# Volume per atom, effective hole mass and minimum direct gap of crystals that contain magnesium

This table holds calculated volume per atom, effective hole mass and minimum direct gap for 11 crystals that contain magnesium. The calculations used LDA and were run in VASP 6.6.1. Unlike the other columns, the mean atomic mass follows directly from the formula. Not all of these crystals are known to be makeable. The calculations do not settle this, and some exist only on paper.

\begin{tabular}{lrrrrr}
\hline
crystal & structure & mean atomic mass (u) & volume per atom (Å³) & hole mass (mₑ) & minimum direct gap (eV) \\
\hline
MgSiAs2 & I-42d & 50.56 & 22.91 & 0.2 & 1.0 \\
MgZn2Te3 & Imm2 & 89.64 & 28.85 & 0.2 & 1.6 \\
MgZn4SeS4 & R3m & 49.30 & 19.88 & 0.4 & 1.6 \\
Mg2Zn3Te4Se & Imm2 & 83.41 & 27.86 & 0.3 & 1.4 \\
Mg4ZnCdO6 & P2/m & 30.92 & 9.73 & 1.0 & 2.8 \\
MgGeN2 & Pna2\_1 & 31.24 & 11.50 & 0.6 & 3.0 \\
MgZn2O3 & I4/mmm & 33.84 & 9.30 & 0.8 & 3.0 \\
MgGeS3 & R-3 & 38.62 & 18.44 & 0.7 & 1.0 \\
MgWPb2O6 & Fm-3m & 71.85 & 12.23 & 0.4 & 2.6 \\
MgCd2HgTe4 & Pm & 120.01 & 33.08 & 0.1 & 0.5 \\
MgZn3O4 & P3m1 & 35.56 & 11.45 & 0.7 & 1.2 \\
\hline
\end{tabular}

Crystals with a larger effective hole mass mostly have a smaller volume per atom. MgGeS3 and MgGeN2 go against this tendency. MgGeS3 has the larger effective hole mass of the two (0.7 mₑ against 0.6 mₑ). Yet its volume per atom is larger: 18.44 Å³ against 11.50 Å³. Mg4ZnCdO6 has the largest effective hole mass in the table, at 1.0 mₑ. MgCd2HgTe4 has the smallest, at 0.1 mₑ.